**Crystals that contain molybdenum and their calculated static permittivity, elastic constant C33, electronic permittivity and band gap**

This table contains the static permittivity, elastic constant C33, electronic permittivity and band gap of 9 crystals that contain molybdenum. All values were obtained from calculations with PBE+D3(BJ) in VASP.

| crystal | structure | static relative permittivity | C33 (GPa) | electronic relative permittivity | band gap (eV) |
|---|---|---|---|---|---|
| V2MoSiO10 | P-4 | 12.82 | 34.8 | 4.964 | 1.691 |
| WMoS4 | P-6m2 | 12.26 | 66.3 | 12.172 | 0.815 |
| MoS2 | P6_3/mmc | 12.87 | 65.0 | 12.738 | 0.780 |
| MoS2 | R3m | 13.19 | 58.2 | 13.061 | 0.772 |
| MoSe2 | R3m | 15.09 | 58.9 | 14.666 | 0.741 |
| MoSeS | P6_3mc | 14.06 | 68.0 | 13.725 | 0.681 |
| MoSeS | R3m | 14.38 | 60.8 | 14.024 | 0.673 |
| MoTeSe | P6_3mc | 17.65 | 72.0 | 16.555 | 0.555 |
| MoTeS | P6_3mc | 17.74 | 80.2 | 16.464 | 0.370 |

A tendency can be observed for the elastic constant C33 to be lower in crystals whose band gap is larger, though not without exceptions. Compared with MoSe2, WMoS4 has the larger band gap (0.815 eV against 0.741 eV) and nevertheless the higher elastic constant C33 (66.3 GPa against 58.9 GPa), contrary to the tendency. Averaged over the 6 crystals that contain sulfur, the elastic constant C33 is 66.4 GPa. For the others, the mean is 55.2 GPa. The highest elastic constant C33 in the table belongs to MoTeS, at 80.2 GPa, while the lowest is that of V2MoSiO10, at 34.8 GPa.